The values in this table are calculated change in volume per atom, distance to the site's neighbours and gap between filled and empty levels for 9 point defects in crystals that contain silicon, obtained with HSE06 as implemented in the unnamed plane-wave code.

| crystal | crystal structure | defect | change in volume (%) | mean distance to neighbours (Å) | gap between filled and empty levels (eV) |
|---|---|---|---|---|---|
| SiN2 | Pa-3 | B-doped, cell of 48 atoms | -0.986 | 1.85 | 0.0 |
| In2Si2O7 | Fd-3m | Sb-doped, cell of 44 atoms | 4.214 | 1.96 | 0.0 |
| Si3N4 | P6_3/m | 16.7% Nb | 8.035 | 1.97 | 0.0 |
| SiC | R3m | 3.57% Sn | 1.705 | 2.07 | 2.6 |
| Mg2SiO4 | P-3m1 | Bi-doped, cell of 42 atoms | 3.771 | 2.08 | 1.6 |
| ZnAg2SiO4 | Pc | S-doped, cell of 32 atoms | 3.151 | 2.15 | 1.7 |
| CaSiO3 | cubic perovskite | Se-doped, cell of 40 atoms | 6.394 | 2.18 | 4.0 |
| Ag2HgSiSe2S2 | C2 | Br-doped, cell of 32 atoms | 3.507 | 2.30 | 0.0 |
| CdSiP2 | I-42d | 25% Zn | -2.500 | 2.44 | 2.0 |

The distance to the site's neighbours and the change in volume per atom show no clear relation in this table. The largest change in volume per atom in the table belongs to Si3N4 with 16.7% Nb, at 8.035 %, and the smallest to CdSiP2 with 25% Zn, at -2.500 %.